For 10 crystals that contain lithium, effective hole mass, minimum direct gap and mean nearest-neighbour distance were computed with vdW-DF-cx, using SIESTA, and are collected below. Unlike the other columns, the mean atomic mass was not obtained from the calculations. It follows from the formula.

```
crystal    structure  hole mass (mₑ)  mean atomic mass (u)  minimum direct gap (eV)  mean nearest-neighbour distance (Å)
LiAlSe2          R3m             0.7                  48.0                      0.8                                 2.38
LiTiAlPd       F-43m             1.1                  47.1                      1.2                                 2.65
LiNbCl6          R-3             1.3                  39.1                      2.1                                 2.39
Li2ZnO2       P2_1/c             1.1                  22.3                      2.3                                 1.93
LiNbSe2O7       Cmcm             1.1                  33.6                      2.4                                 1.85
LiVO3            R-3             1.9                  21.2                      2.6                                 1.80
Li5SbO5         C2/m             1.6                  21.5                      2.7                                 2.02
Li2TiWO6          R3             1.9                  34.2                      2.9                                 1.89
Li4AgI5       I4/mmm             0.4                  77.0                      3.0                                 2.97
LiNbO3           R-3             1.8                  29.6                      3.8                                 1.94
```

Crystals with a larger effective hole mass tend to have a lower mean atomic mass, though not in every case. An exception is Li2TiWO6 against Li2ZnO2. Its effective hole mass is larger (1.9 mₑ against 1.1 mₑ), yet its mean atomic mass is higher (34.2 u against 22.3 u). Averaged over the 6 crystals that contain oxygen, the effective hole mass is 1.6 mₑ. The remaining crystals average 0.9 mₑ. Calculations of this type leave open whether all these crystals can be made, and a number of them exist only on paper.